We calculated formation energy, density and mean nearest-neighbour distance for 7 crystals that contain carbon. The method was PBE. The program was VASP. The results are listed below. Mean atomic masses were not calculated by the method. They are taken from the formula.

| crystal | formation energy (eV/atom) | density (g/cm³) | mean nearest-neighbour distance (Å) | mean atomic mass (u) |
|---|---|---|---|---|
| Ti2Ta2CN (Cmmm) | -0.8362 | 10.06 | 2.102 | 80.61 |
| Nb5C2N3 (R-3m) | -0.8549 | 8.02 | 2.209 | 53.06 |
| Zr2Al3C4 (P6_3/mmc) | -0.5399 | 4.75 | 2.117 | 34.60 |
| SnC4 (R3m) | 1.3102 | 5.84 | 1.799 | 33.35 |
| TiSiC2 (P-4m2) | -0.0714 | 3.50 | 1.949 | 24.99 |
| Si5GeC6 (P3m1) | -0.1536 | 3.66 | 1.899 | 23.76 |
| SiCO4 (P2_1) | -1.7699 | 2.78 | 1.459 | 17.35 |

In this table, mean nearest-neighbour distance and formation energy show no clear relation. The formation energy ranges from -1.7699 eV/atom for SiCO4 to 1.3102 eV/atom for SnC4.